Below are the work function, mean nearest-neighbour distance and surface energy of 6 films that contain germanium. All values were calculated with r2SCAN+SOC, using the unnamed plane-wave code.

```
crystal        crystal structure    film  work function (eV)  mean nearest-neighbour distance (Å)  surface energy (J/m²)
Si6GeC(11-20)                R3m   7.4 Å               5.055                                2.162                   1.36
IrGeP(110)                Pmn2_1  10.1 Å               4.931                                2.328                   1.38
WGe2(101)                 I4/mmm  12.3 Å               4.924                                2.645                   1.48
BaAg2Ge2(100)             I4/mmm   4.6 Å               3.341                                2.695                   0.82
Zr2TaGe2(100)             P4/mbm   3.5 Å               3.927                                2.748                   2.43
SrAlGe(11-20)              P-6m2  12.9 Å               3.745                                2.781                   0.84
```

The mean nearest-neighbour distance tends to fall as the work function rises. Zr2TaGe2(100) and BaAg2Ge2(100) run against this tendency. Zr2TaGe2(100) has the larger work function, 3.927 eV against 3.341 eV, but its mean nearest-neighbour distance, 2.748 Å, is larger than the 2.695 Å of BaAg2Ge2(100). Highest value of work function: Si6GeC(11-20), 5.055 eV. Lowest value: BaAg2Ge2(100), 3.341 eV.